## Computed maximum atomic spin moment and gap between filled and empty levels in point defects in crystals that contain titanium

For 7 point defects in crystals that contain titanium, the maximum atomic spin moment and gap between filled and empty levels were calculated with PBE in CP2K, and the results are collected in the table.

| crystal | crystal structure | defect | max. spin moment of an atom (μB) | gap between filled and empty levels (eV) |
|---|---|---|---|---|
| BaTiTe2H2 | Pmm2 | H vacancy (1-fold site), +0.75% biaxial strain in the (100) plane, cell of 23 atoms | 1.02 | 0.165 |
| TiPtGe | half-Heusler | Ge-on-Pt antisite, cell of 24 atoms | 0.93 | 0.000 |
| ZrHfTi2O8 | Pmm2 | N-doped, cell of 24 atoms | 0.89 | 0.462 |
| HfTiO4 | Pmma | 6.25% N | 0.89 | 0.522 |
| Ba2ZrTiO6 | P4mm | 8.33% N | 0.85 | 0.597 |
| ZrTi3O8 | C222 | N-doped, cell of 36 atoms | 0.83 | 0.958 |
| TiO2 | I4_1/amd | 12.5% N, +2.4% biaxial strain in the (001) plane | 0.83 | 0.340 |

- The 3 crystals that contain zirconium have a mean maximum atomic spin moment of 0.86 μB, compared with 0.92 μB for the others.
- As a rule, a larger gap between filled and empty levels goes with a smaller maximum atomic spin moment, though the pattern is not strict.
- HfTiO4 with 6.25% N and TiO2 with 12.5% N go against this tendency. The gap between filled and empty levels of HfTiO4 with 6.25% N is larger (0.522 eV against 0.340 eV), while its maximum atomic spin moment is larger: 0.89 μB against 0.83 μB.